# Films that contain carbon: mean nearest-neighbour distance, surface energy and electron affinity

Listed below are 7 films that contain carbon together with their mean nearest-neighbour distance, surface energy and electron affinity, each obtained from an r2SCAN+rVV10 calculation in the unnamed code.

```
crystal            crystal structure    film  mean nearest-neighbour distance (Å)  surface energy (J/m²)  electron affinity (eV)
K2PtC2(11-20)                  P-3m1  10.4 Å                               2.0234                    0.5                    1.52
WSiC2(11-20)                    P3m1   7.7 Å                               1.8832                    2.4                    4.69
SiGe2Pb3C6(10-10)               P31m   5.2 Å                               1.8702                    1.1                    4.48
Si3PbC4(11-20)                  P3m1   6.5 Å                               1.8019                    1.4                    4.02
KCSN(010)                       Pbcm   6.6 Å                               1.6830                    0.3                    1.58
SiC2(11-20)                     P3m1   8.8 Å                               1.6638                    2.6                    4.89
MgCN2(11-20)                P6_3/mmc   4.9 Å                               1.4308                    1.0                    1.92
```

At 4.89 eV, the electron affinity of SiC2(11-20) exceeds that of every other entry, and at 1.52 eV, the electron affinity of K2PtC2(11-20) is below all the rest. Crystals with a higher surface energy tend, on the whole, to have a larger electron affinity as well. An exception is K2PtC2(11-20) compared with KCSN(010): although the surface energy of K2PtC2(11-20) is higher (0.5 J/m² against 0.3 J/m²), its electron affinity is smaller (1.52 eV against 1.58 eV). The 4 crystals that contain silicon have a mean electron affinity of 4.52 eV, against 1.67 eV for the rest.